# Calculated bulk moduli for crystals of space group Pm-3n

Calculated here with LDA in the unnamed code: bulk moduli of 7 crystals of space group Pm-3n, one row per crystal. The mean atomic mass is not a calculated result but follows directly from the formula.

| crystal | mean atomic mass (u) | bulk modulus (GPa) |
|---|---|---|
| Cr3Ru | 64 | 308 |
| Nb3Si | 77 | 204 |
| Mo3Ge | 90 | 269 |
| Nb3Ir | 118 | 250 |
| Nb3Au | 119 | 212 |
| Ta3Sn | 165 | 203 |
| W | 184 | 330 |

Looking down the bulk modulus column, the values run from 203 GPa for Ta3Sn to 330 GPa for W. Plotted against each other, mean atomic mass and bulk modulus scatter without a clear trend in this set.